Electron affinity and band gap for a set of films with (110) faces

For 11 films with (110) faces, the table gives the electron affinity and band gap. The calculations used r2SCAN+D3(BJ) as implemented in VASP. Before these calculations, the structures were relaxed with PBEsol.

```
crystal         crystal structure                     film  electron affinity (eV)  band gap (eV)
InAs(110)             zinc blende                   12.9 Å                    4.19           0.91
InN(110)              zinc blende                    8.8 Å                    4.73           0.63
MgS(110)                rock salt                    7.3 Å                    3.05           2.39
GaCuSe2(110)                I-42d                    4.0 Å                    3.61           2.12
Al7Sb2As5(110)                  –  14 Å, Sb at the surface                    4.43           0.53
SiO2(110)                  C222_1                    4.4 Å                    2.52           6.27
ZnS(110)              zinc blende                   15.2 Å                    3.38           2.93
HgSe(110)             zinc blende                    6.6 Å                    4.53           0.93
CdCN2(110)                  I-42d                    3.4 Å                    2.69           2.88
BP(110)               zinc blende                   12.8 Å                    5.05           0.66
AlP(110)              zinc blende                    3.9 Å                    3.68           2.62
```

In general, a larger electron affinity goes with a smaller band gap, with some exceptions. For BP(110) and Al7Sb2As5(110) the order is not as expected. BP(110) has a larger electron affinity (5.05 eV against 4.43 eV) and a larger band gap (0.66 eV against 0.53 eV). At 5.05 eV, the electron affinity of BP(110) is the largest in the set. The electron affinity of SiO2(110) is the smallest, at 2.52 eV.